The table below lists density of states near the Fermi level and change in volume per atom for 15 point defects in crystals that contain selenium, calculated with rVV10 in the unnamed plane-wave code.

```json
[
  {"crystal": "PdSe2", "crystal structure": "Pa-3", "defect": "12.5% Bi", "DOS within 0.4 eV of the Fermi level (states/eV per atom)": 0.57, "change in volume (%)": 3.476},
  {"crystal": "Hf2TeSeS2", "crystal structure": "P3m1", "defect": "Zr-doped, cell of 24 atoms", "DOS within 0.4 eV of the Fermi level (states/eV per atom)": 0.22, "change in volume (%)": 0.143},
  {"crystal": "TaMnTe2Se2", "crystal structure": "P-6m2", "defect": "Mg-doped, cell of 24 atoms", "DOS within 0.4 eV of the Fermi level (states/eV per atom)": 0.64, "change in volume (%)": 1.737},
  {"crystal": "TiSe2", "crystal structure": "CdI2 type", "defect": "Au-doped, cell of 27 atoms", "DOS within 0.4 eV of the Fermi level (states/eV per atom)": 0.45, "change in volume (%)": 0.389},
  {"crystal": "Pt5Te2Se8", "crystal structure": "P3m1", "defect": "Cl-doped, cell of 60 atoms", "DOS within 0.4 eV of the Fermi level (states/eV per atom)": 0.38, "change in volume (%)": 0.010},
  {"crystal": "Pd2Se3S", "crystal structure": "P2_1", "defect": "16.7% Bi", "DOS within 0.4 eV of the Fermi level (states/eV per atom)": 0.45, "change in volume (%)": -0.359},
  {"crystal": "In3Se4", "crystal structure": "R-3m", "defect": "P-doped, cell of 28 atoms", "DOS within 0.4 eV of the Fermi level (states/eV per atom)": 0.17, "change in volume (%)": -0.487},
  {"crystal": "NbMoSe4", "crystal structure": "Pmma", "defect": "25% Fe", "DOS within 0.4 eV of the Fermi level (states/eV per atom)": 0.44, "change in volume (%)": -1.952},
  {"crystal": "ZrHfTe2Se2", "crystal structure": "P2/m", "defect": "S-doped, cell of 24 atoms", "DOS within 0.4 eV of the Fermi level (states/eV per atom)": 0.21, "change in volume (%)": -1.303},
  {"crystal": "PtSnSe4", "crystal structure": "P-3m1", "defect": "Cr-doped, cell of 24 atoms", "DOS within 0.4 eV of the Fermi level (states/eV per atom)": 0.30, "change in volume (%)": -0.571},
  {"crystal": "Ge3Sb2Se6", "crystal structure": "R3m", "defect": "25% Si", "DOS within 0.4 eV of the Fermi level (states/eV per atom)": 0.27, "change in volume (%)": -3.126},
  {"crystal": "NbWTeSe3", "crystal structure": "P3m1", "defect": "11.1% Bi", "DOS within 0.4 eV of the Fermi level (states/eV per atom)": 0.40, "change in volume (%)": -0.232},
  {"crystal": "ZrSe3", "crystal structure": "P2_1/m", "defect": "8.33% Bi", "DOS within 0.4 eV of the Fermi level (states/eV per atom)": 0.33, "change in volume (%)": -0.152},
  {"crystal": "TaSe2", "crystal structure": "P-6m2", "defect": "As-doped, cell of 36 atoms", "DOS within 0.4 eV of the Fermi level (states/eV per atom)": 0.69, "change in volume (%)": -0.742},
  {"crystal": "TiNbSe", "crystal structure": "P4/nmm", "defect": "P-doped, cell of 24 atoms", "DOS within 0.4 eV of the Fermi level (states/eV per atom)": 0.71, "change in volume (%)": -1.261}
]
```

There is no discernible trend of change in volume per atom with density of states near the Fermi level among these entries. Density of states near the Fermi level ranges from 0.17 states/eV per atom for P-doped In3Se4 to 0.71 states/eV per atom for P-doped TiNbSe.